### Calculated values of densities of states near the Fermi level across crystals of space group Pmn2_1

We compute the densities of states near the Fermi level of 11 crystals of space group Pmn2_1 with PBE, using Quantum ESPRESSO, and collect the results in the table below. All calculations use structures that we first relax with PBEsol. Unlike the other columns, the mean atomic mass is not a calculated result. It follows from the formula alone.

```
crystal  DOS within 0.2 eV of the Fermi level (states/eV per atom)  mean atomic mass (u)
NiCuSi2                                                       0.40                  44.6
ZnCuSi2                                                       0.37                  46.3
ZrTiSi2                                                       0.29                  48.8
NiPdSi2                                                       0.25                  55.3
ScTaB2                                                        0.51                  61.9
HfTiSi2                                                       0.27                  70.6
TiPtSi2                                                       0.42                  74.8
Ru2SiGe                                                       0.70                  75.7
TaSO                                                          0.51                  76.3
NiPtSi2                                                       0.27                  77.5
NiPdSn2                                                       0.27                 100.6
```

The density of states near the Fermi level and the mean atomic mass show no clear relation in this table.